## Crystals that contain titanium, calculated volume per atom, formation energy and density of states near the Fermi level

Listed: volume per atom, formation energy and density of states near the Fermi level of 9 crystals that contain titanium. All values were calculated with PBEsol in VASP.

```
crystal,structure,volume per atom (Å³),formation energy (eV/atom),DOS within 0.2 eV of the Fermi level (states/eV per atom)
HfTi,Pmm2,19.00,0.007,0.90
TiAl3,P4/mmm,16.12,-0.178,0.75
TiAl2Pt,Pmn2_1,15.00,-0.720,0.67
Ti2NbP2C,P3m1,13.55,-0.928,0.59
Ti3WSi2Ge2,Pm,15.04,-0.410,0.52
TiAl3Ni3W,R3m,13.12,-0.317,0.47
SrHfTi2O6,R32,11.44,-3.047,0.44
HfTi3C4,Pmmm,10.90,-0.104,0.27
Hf3TiC4,P4/mmm,11.70,-0.964,0.14
```

- Of all entries, the density of states near the Fermi level is highest for HfTi, at 0.90 states/eV per atom, and lowest for Hf3TiC4, at 0.14 states/eV per atom.
- A tendency is seen for the density of states near the Fermi level to be higher in crystals whose volume per atom is larger.
- Ti3WSi2Ge2 and TiAl2Pt run against this. Ti3WSi2Ge2 has the larger volume per atom (15.04 Å³ against 15.00 Å³), but its density of states near the Fermi level, 0.52 states/eV per atom, is lower than the 0.67 states/eV per atom of TiAl2Pt.
- Averaged over the 3 crystals that contain carbon, the density of states near the Fermi level is 0.33 states/eV per atom. Over the remaining crystals it is 0.62 states/eV per atom.